### Crystals that contain palladium: calculated mean nearest-neighbour distance and density of states near the Fermi level

For 16 crystals that contain palladium, we calculated the mean nearest-neighbour distance and density of states near the Fermi level using PBE as implemented in VASP, and the results are collected here.

```json
[
  {"crystal": "Pd3PtSi4", "structure": "P4mm", "mean nearest-neighbour distance (Å)": 2.466, "DOS within 0.2 eV of the Fermi level (states/eV per atom)": 0.2},
  {"crystal": "NiPdGe2", "structure": "Pmc2_1", "mean nearest-neighbour distance (Å)": 2.424, "DOS within 0.2 eV of the Fermi level (states/eV per atom)": 0.3},
  {"crystal": "HfTaPd2Si4", "structure": "Pm", "mean nearest-neighbour distance (Å)": 2.536, "DOS within 0.2 eV of the Fermi level (states/eV per atom)": 0.3},
  {"crystal": "In2Au6PdBi", "structure": "P3m1", "mean nearest-neighbour distance (Å)": 2.800, "DOS within 0.2 eV of the Fermi level (states/eV per atom)": 0.4},
  {"crystal": "LiMg2Pd", "structure": "Heusler", "mean nearest-neighbour distance (Å)": 2.809, "DOS within 0.2 eV of the Fermi level (states/eV per atom)": 0.4},
  {"crystal": "Ni3Pd2PtSi2", "structure": "Pm", "mean nearest-neighbour distance (Å)": 2.370, "DOS within 0.2 eV of the Fermi level (states/eV per atom)": 0.5},
  {"crystal": "AlNiPdBi", "structure": "Pmn2_1", "mean nearest-neighbour distance (Å)": 2.600, "DOS within 0.2 eV of the Fermi level (states/eV per atom)": 0.5},
  {"crystal": "SrZrGa4Pd4", "structure": "P4mm", "mean nearest-neighbour distance (Å)": 2.626, "DOS within 0.2 eV of the Fermi level (states/eV per atom)": 0.6},
  {"crystal": "Ni2PdSn", "structure": "Heusler", "mean nearest-neighbour distance (Å)": 2.642, "DOS within 0.2 eV of the Fermi level (states/eV per atom)": 0.6},
  {"crystal": "MnFeNi3Pd3", "structure": "Amm2", "mean nearest-neighbour distance (Å)": 2.587, "DOS within 0.2 eV of the Fermi level (states/eV per atom)": 0.7},
  {"crystal": "MnFeNi5Pd", "structure": "Amm2", "mean nearest-neighbour distance (Å)": 2.500, "DOS within 0.2 eV of the Fermi level (states/eV per atom)": 0.7},
  {"crystal": "PdF2", "structure": "P4_2/mnm", "mean nearest-neighbour distance (Å)": 2.120, "DOS within 0.2 eV of the Fermi level (states/eV per atom)": 0.8},
  {"crystal": "MnFeCoPd", "structure": "P4mm", "mean nearest-neighbour distance (Å)": 2.514, "DOS within 0.2 eV of the Fermi level (states/eV per atom)": 0.9},
  {"crystal": "Fe2CoPd", "structure": "P2/m", "mean nearest-neighbour distance (Å)": 2.612, "DOS within 0.2 eV of the Fermi level (states/eV per atom)": 1.0},
  {"crystal": "Ni2PdPt", "structure": "P4/mmm", "mean nearest-neighbour distance (Å)": 2.633, "DOS within 0.2 eV of the Fermi level (states/eV per atom)": 1.5},
  {"crystal": "SmZn2Pd2", "structure": "I4/mmm", "mean nearest-neighbour distance (Å)": 2.675, "DOS within 0.2 eV of the Fermi level (states/eV per atom)": 2.5}
]
```

At the two ends of the mean nearest-neighbour distance range sit LiMg2Pd, with 2.809 Å, and PdF2, with 2.120 Å. Across these crystals, the density of states near the Fermi level gives little guide to the mean nearest-neighbour distance.